**Computed band gap and electron affinity of selected films with (100) faces that contain oxygen**

The table lists the band gap and electron affinity of 10 films with (100) faces that contain oxygen, calculated with LDA in CP2K 2026.2. Structures relaxed previously with PBEsol were used for these calculations.

```
crystal        crystal structure                    film  band gap (eV)  electron affinity (eV)
ZrO2(100)               P4_2/nmc                   7.2 Å          3.356                     2.9
ZrTiO4(100)                 C2/m                  18.2 Å          3.221                     4.2
MgSiO3(100)                 C2/m                  20.7 Å          3.030                     3.8
KLaTiO4(100)              P4/nmm                   9.5 Å          2.415                     2.3
KLaTi2O6(100)              I-42m                  10.9 Å          2.345                     4.1
MgGeO3(100)                 C2/m                  21.3 Å          1.851                     4.8
Zr3S2O4(100)                   –   8 Å, S at the surface          1.207                     5.5
TiGeO4(100)                 Cmmm                   9.6 Å          0.927                     6.9
Zr3Se2O4(100)                  –  8 Å, Se at the surface          0.534                     5.2
Mg4ZnO5(100)                C2/m                   4.3 Å          0.372                     4.3
```

At the ends of the range of the band gap stand ZrO2(100) (3.356 eV) and Mg4ZnO5(100) (0.372 eV). A larger band gap mostly goes with a smaller electron affinity. One departure from this is found for Zr3S2O4(100) compared with Mg4ZnO5(100). The band gap is larger for Zr3S2O4(100) (1.207 eV against 0.372 eV), but the electron affinity is larger (5.5 eV against 4.3 eV).